Calculated formation energy and minimum optical phonon frequency for crystals of three elements

Here we look at 11 crystals of three elements. Their formation energy and minimum optical phonon frequency were calculated with PBEsol in SIESTA and are given in the table. Note for the mean atomic mass: it comes from the formula alone, not from the calculations.

```
crystal   structure  formation energy (eV/atom)  min. optical phonon at Γ (cm⁻¹)  mean atomic mass (u)
TaSiC2        P-4m2                      0.1860                            186.5                    58
LiLuO2         R-3m                     -3.0379                            163.8                    53
Sc3C2Cl       P-3m1                     -1.1412                            111.4                    32
Na2SnO3        Cmcm                     -1.6545                            109.5                    35
ScPS4           I-4                     -0.9585                            102.0                    34
TiSiC2       P6_3mc                     -0.0929                             73.0                    25
Rb2PdF6       Fm-3m                     -2.2720                             72.2                    43
KGaIn2        F-43m                     -0.0124                             60.5                    85
Sr3LaSi8        R32                     -0.4712                             48.4                    52
TaVS5          P2/m                     -0.6934                           -106.1                    56
LiInF2       P4/mmm                     -2.0514                           -241.4                    40
```

The mean atomic mass does not follow the minimum optical phonon frequency in any obvious direction for this set.

The table uses negative numbers for imaginary phonon frequencies. So wherever a negative frequency shows up, we can conclude that the structure is not stable in this form.